### Computed defect formation energy, outward shift of the neighbours, maximum gap near the Fermi level and maximum shift of a host atom for sulfur vacancies

Below are 12 sulfur vacancies with their defect formation energy, outward shift of the neighbours, maximum gap near the Fermi level and maximum shift of a host atom, each calculated with r2SCAN using VASP 6.6.1.

| crystal | crystal structure | defect | defect formation energy (eV) | mean outward shift of neighbours (Å) | max. gap near the Fermi level (eV) | max. shift of a host atom (Å) |
|---|---|---|---|---|---|---|
| Pb6SeS5 | P2/m | S vacancy (site 3 of 3), cell of 23 atoms | 2.529 | -0.066 | 0.20 | 0.081 |
| Mg4TeSe2S | Cm | S vacancy, cell of 31 atoms | 4.783 | -0.176 | 2.13 | 0.323 |
| Zn3Be2SeS4 | R3m | S vacancy (site 4 of 4), cell of 39 atoms | 3.991 | -0.224 | 1.22 | 0.406 |
| HfSnS4 | Imma | S vacancy (next to 1 Hf and 2 Sn), cell of 23 atoms | 1.561 | 0.143 | 0.51 | 0.445 |
| Al4TeSeS2 | – | S vacancy (site 2 of 2), sheet, cell of 31 atoms | 3.480 | -0.257 | 1.28 | 0.531 |
| K2Sb4S7 | C2/c | S vacancy (site 1 of 4), cell of 25 atoms | 1.640 | -0.295 | 1.18 | 0.565 |
| Zn2SeS | P-4m2 | S vacancy, cell of 31 atoms | 4.123 | -0.223 | 2.32 | 0.597 |
| PtSn3SeS7 | R3m | S vacancy (site 3 of 3), cell of 23 atoms | 1.978 | 0.063 | 0.54 | 0.613 |
| BeCd3Se2S2 | P3m1 | S vacancy (next to 4 Cd), cell of 31 atoms | 2.997 | -0.360 | 1.20 | 0.616 |
| MgZn3Se2S2 | P3m1 | S vacancy (next to 3 Mg and 1 Zn), cell of 31 atoms | 4.371 | -0.243 | 1.92 | 0.623 |
| LiGaS2 | Pna2_1 | S vacancy (site 2 of 2), cell of 31 atoms | 3.073 | 0.105 | 2.78 | 0.964 |
| MgSO4 | Cmcm | S vacancy, cell of 35 atoms | 9.896 | -0.409 | 4.59 | 1.124 |

A larger maximum gap near the Fermi level generally goes along with a higher defect formation energy in this table, although the trend is not strict. The S vacancy in LiGaS2 runs against this trend. Its maximum gap near the Fermi level is larger than that of the S vacancy in MgZn3Se2S2 (2.78 eV against 1.92 eV), yet its defect formation energy is lower (3.073 eV against 4.371 eV). Of all entries, the S vacancy in MgSO4 has the largest maximum gap near the Fermi level (4.59 eV) and the S vacancy in Pb6SeS5 the smallest maximum gap near the Fermi level (0.20 eV). The mean maximum gap near the Fermi level is 2.88 eV for the 3 crystals that contain magnesium and 1.25 eV for all other entries.

The defect energies apply to neutral defects, with atoms exchanged with the pure elements.